Band gap, in-plane Young's modulus and mean nearest-neighbour distance of sheets that contain tungsten

r2SCAN calculations in the unnamed plane-wave code gave the band gap, in-plane Young's modulus and mean nearest-neighbour distance listed here for 11 sheets that contain tungsten.

| crystal | band gap (eV) | in-plane Young's modulus (N/m) | mean nearest-neighbour distance (Å) |
|---|---|---|---|
| NbWTe4 | 0.0 | 71 | 2.74 |
| VWTe4 | 0.0 | 67 | 2.72 |
| WSeS | 1.8 | 136 | 2.45 |
| W3TeSe5 | 1.6 | 117 | 2.55 |
| Ti2WTe3Se3 | 0.0 | 65 | 2.61 |
| W3Te2Se4 | 1.4 | 111 | 2.58 |
| WO2 | 1.5 | 251 | 2.04 |
| WTe2 | 1.1 | 91 | 2.73 |
| W3Te5Se | 1.2 | 95 | 2.64 |
| WSe2 | 1.6 | 124 | 2.53 |
| WS2 | 1.9 | 148 | 2.41 |

- The in-plane Young's modulus is highest for WO2, at 251 N/m, and lowest for Ti2WTe3Se3, at 65 N/m.
- Broadly, band gap and in-plane Young's modulus rise together, so a larger band gap usually means a higher in-plane Young's modulus.
- Compare WSeS and WO2: the band gap is 1.8 eV against 1.5 eV, so larger for WSeS, but the in-plane Young's modulus of WSeS, 136 N/m, is lower than the 251 N/m of WO2.
- The 7 crystals that contain tellurium average 88 N/m in in-plane Young's modulus, the others 165 N/m.